**Computed bulk modulus, elastic constant C44 and elastic constant C33 of selected crystals of space group I-42m**

The table lists the bulk modulus, elastic constant C44 and elastic constant C33 of 11 crystals of space group I-42m, calculated with PET-OMat-S in UPET.

| crystal | bulk modulus (GPa) | C44 (GPa) | C33 (GPa) |
|---|---|---|---|
| GaAgHg2Te4 | 35 | 20.9 | 44.78 |
| Ca2GaAgSe4 | 38 | 5.5 | 48.46 |
| GaAgHg2Se4 | 45 | 22.3 | 54.62 |
| In2CdSiAs4 | 53 | 37.1 | 75.21 |
| GaAgHg2S4 | 54 | 25.0 | 65.81 |
| ScZn2CuSe4 | 57 | 23.9 | 75.26 |
| Mg2InCuS4 | 60 | 31.7 | 76.68 |
| Li3VO4 | 65 | 51.1 | 99.92 |
| TaCu3Se4 | 65 | 20.8 | 80.31 |
| BeAl2SiP4 | 85 | 72.1 | 145.67 |
| Cr3P | 222 | 106.6 | 368.65 |

With some exceptions, the crystals with a higher elastic constant C33 are also those with a higher bulk modulus. Although the elastic constant C33 of In2CdSiAs4 (75.21 GPa) is higher than that of GaAgHg2S4 (65.81 GPa), the bulk modulus of In2CdSiAs4 (53 GPa) is lower than that of GaAgHg2S4 (54 GPa).

For GaAgHg2S4 54 GPa, GaAgHg2Se4 45 GPa, GaAgHg2Te4 35 GPa, the bulk modulus becomes smaller with each step down the group of the exchanged element. Of the crystals in the table, Cr3P has the highest bulk modulus (222 GPa) and GaAgHg2Te4 the lowest bulk modulus (35 GPa).